# Results for crystals that contain zinc: band gaps

I computed the band gaps for 11 crystals that contain zinc with LDA, using SIESTA, and collect the results in the following table. I did not relax the structures again, as this had been done beforehand with r2SCAN. The column of mean atomic mass needs no calculation, since the formula determines it.

| crystal | structure | mean atomic mass (u) | band gap (eV) |
|---|---|---|---|
| ZnCdTeSe | R3m | 96 | 0.6 |
| MgZnSn4O10 | Amm2 | 45 | 1.4 |
| Zn2HgTe3 | P3m1 | 119 | 0.2 |
| MgZnO2 | R-3m | 30 | 2.7 |
| Mg4Zn3O7 | R-3m | 29 | 2.1 |
| Zn5TeSeS3 | R3m | 63 | 0.2 |
| Zn3Pt3Sn2 | Pmm2 | 127 | 0.0 |
| MgZn4S5 | Imm2 | 45 | 2.3 |
| ZnCuSn2O6 | R3 | 46 | 0.0 |
| ZnCu2PbSe4 | I-4 | 89 | 0.0 |
| ZnPtO2 | R-3m | 73 | 0.0 |

Crystals with a higher mean atomic mass mostly have a smaller band gap. I note an exception in ZnCdTeSe and ZnCuSn2O6: ZnCdTeSe has the higher mean atomic mass (96 u, against 46 u for ZnCuSn2O6), while its band gap of 0.6 eV is larger than the 0.0 eV of ZnCuSn2O6.

Likewise, Zn2HgTe3 has a higher mean atomic mass than ZnPtO2 (119 u against 73 u), but I find its band gap to be larger: 0.2 eV against 0.0 eV. The mean band gap is 2.1 eV among the 4 crystals that contain magnesium and 0.1 eV among the others.

With LDA, calculated band gaps usually come out smaller than measured values.